The formation energy and Fermi velocity of crystals that contain cadmium

For this report, the formation energy and Fermi velocity of 6 crystals that contain cadmium were calculated with rev-vdW-DF2 using Quantum ESPRESSO 7.5, and the results are collected in the following table.

| crystal | structure | formation energy (eV/atom) | mean Fermi velocity (×10⁵ m/s) |
|---|---|---|---|
| CdSnBiSb | Pmm2 | 0.0491 | 6.9 |
| CdGeSe | P3m1 | -0.0898 | 6.5 |
| CdTe2C | R3m | 0.7866 | 4.7 |
| Cd2TeSe | P4/mmm | -0.3698 | 4.6 |
| ZnCdSeS | Amm2 | -0.3852 | 4.0 |
| CdPbTe2 | Cm | -0.2268 | 3.6 |

There is a tendency in the table for a higher Fermi velocity to go together with a higher formation energy, even if not every crystal fits it. CdSnBiSb does not follow this trend, however: its Fermi velocity is higher than that of CdTe2C (6.9 ×10⁵ m/s against 4.7 ×10⁵ m/s), yet its formation energy, 0.0491 eV/atom, is lower than the 0.7866 eV/atom of CdTe2C. If the table is split into the 3 crystals that contain selenium and the others, the mean formation energy is -0.2816 eV/atom for the first group and 0.2030 eV/atom for the second. The formation energy ranges from -0.3852 eV/atom for ZnCdSeS, which has the lowest formation energy, up to 0.7866 eV/atom for CdTe2C, which has the highest formation energy.